## Crystals that contain sulfur: mean nearest-neighbour distance, heat capacity at 300 K, shear modulus and elastic constant C11

The table lists 11 crystals that contain sulfur. For each crystal it gives the mean nearest-neighbour distance, heat capacity at 300 K, shear modulus and elastic constant C11. All values were calculated with PBEsol in Quantum ESPRESSO.

```
crystal    structure  mean nearest-neighbour distance (Å)  isobaric heat capacity at 300 K (J/(K·mol of atoms))  shear modulus (GPa)  C11 (GPa)
CdSO4            I-4                                1.604                                                  17.0                 3.58      20.14
BeS      zinc blende                                2.095                                                  18.1                66.16     160.29
SiS2          P3_221                                2.144                                                  20.9                17.47      48.22
Al2S3           R-3c                                2.371                                                  21.6                55.99     183.03
MgS      zinc blende                                2.446                                                  22.0                18.14      69.95
ZnS         wurtzite                                2.317                                                  22.6                33.85     126.95
HfS2           Fd-3m                                2.537                                                  22.8                30.88      73.84
CdS      zinc blende                                2.527                                                  23.2                17.53      74.11
CdHgS2           R3m                                2.533                                                  23.3                16.37      89.17
NaInS2          R-3m                                2.693                                                  23.9                30.89     108.38
SrS        rock salt                                2.984                                                  24.0                34.65     122.90
```

Of all crystals here, Al2S3 has the highest elastic constant C11. Its value is 183.03 GPa. The lowest elastic constant C11 is that of CdSO4, at 20.14 GPa. Crystals with a higher elastic constant C11 mostly have a higher shear modulus as well. This is a tendency, not a strict rule. CdHgS2 and MgS go against this tendency. CdHgS2 has the higher elastic constant C11, 89.17 GPa against 69.95 GPa. Yet its shear modulus is lower, 16.37 GPa against 18.14 GPa. Split the table by whether the crystals contain cadmium. The 3 that do have a mean elastic constant C11 of 61.14 GPa. The rest have 111.69 GPa.